Computed values of gap between filled and empty levels and defect formation energy: point defects in crystals that contain sulfur

For each of 11 point defects in crystals that contain sulfur, the table gives gap between filled and empty levels and defect formation energy. The values come from calculations with PBE, carried out in CP2K 2026.2.

| crystal | crystal structure | defect | gap between filled and empty levels (eV) | defect formation energy (eV) |
|---|---|---|---|---|
| WSeS | – | Se-on-S antisite, sheet, cell of 36 atoms | 1.734 | 0.5 |
| KInS2 | R-3m | In-on-K antisite, cell of 28 atoms | 1.523 | 1.7 |
| NbReWS6 | – | S vacancy (next to 2 Nb and 1 W), sheet, cell of 26 atoms | 1.006 | 2.8 |
| ZnS | P6_3mc | Zn interstitial, cell of 37 atoms | 0.730 | 4.7 |
| BiSbTe2S | – | Te vacancy (next to 1 Bi and 2 Sb), sheet, cell of 19 atoms | 0.680 | 1.5 |
| W2MoS6 | – | S-on-Mo antisite, sheet, cell of 36 atoms | 0.569 | 6.2 |
| HfSn2Se2S4 | – | Se vacancy (next to 3 Sn), sheet, cell of 26 atoms | 0.498 | 0.7 |
| GaInCu2S4 | I-4 | Ga-on-In antisite, cell of 32 atoms | 0.189 | −0.3 |
| PtS | P4_2/mmc | Cu interstitial, −1% biaxial strain in the (001) plane, cell of 33 atoms | 0.000 | 1.6 |
| Ag4SeS | Amm2 | Ag-on-Se antisite, cell of 24 atoms | 0.000 | 1.9 |
| CrAuS2 | R-3m | Au vacancy, cell of 27 atoms | 0.000 | 0.6 |

The Ga-on-In antisite in GaInCu2S4 has the lowest defect formation energy in the table, at −0.3 eV. The highest defect formation energy, 6.2 eV, is found for the S-on-Mo antisite in W2MoS6. Sorting the entries by gap between filled and empty levels does not bring the defect formation energy into any clear order.